Maximum zone-centre phonon frequency without LO shift and birefringence for a set of crystals of space group R-3 that contain fluorine

PBE calculations in Quantum ESPRESSO give the maximum zone-centre phonon frequency without LO shift and birefringence of the 9 crystals of space group R-3 that contain fluorine listed here.

| crystal | max. phonon at Γ, no LO shift (cm⁻¹) | birefringence, extraordinary less ordinary index |
|---|---|---|
| BaSnF6 | 563 | 0.0000 |
| RbAsF6 | 644 | 0.0037 |
| NaAsF6 | 645 | 0.0000 |
| AlGaF6 | 654 | 0.0034 |
| CdPtF6 | 576 | 0.0475 |
| CaSnF6 | 586 | 0.0007 |
| KAsF6 | 631 | 0.0037 |
| LiPF6 | 771 | 0.0011 |
| CaPtF6 | 596 | 0.0219 |

LiPF6 has the highest maximum zone-centre phonon frequency without LO shift, 771 cm⁻¹, and BaSnF6 the lowest, 563 cm⁻¹. In this table, maximum zone-centre phonon frequency without LO shift and birefringence show no clear relation. The series NaAsF6 645 cm⁻¹, KAsF6 631 cm⁻¹, RbAsF6 644 cm⁻¹ replaces one element by the next in its group, yet the maximum zone-centre phonon frequency without LO shift follows no single direction.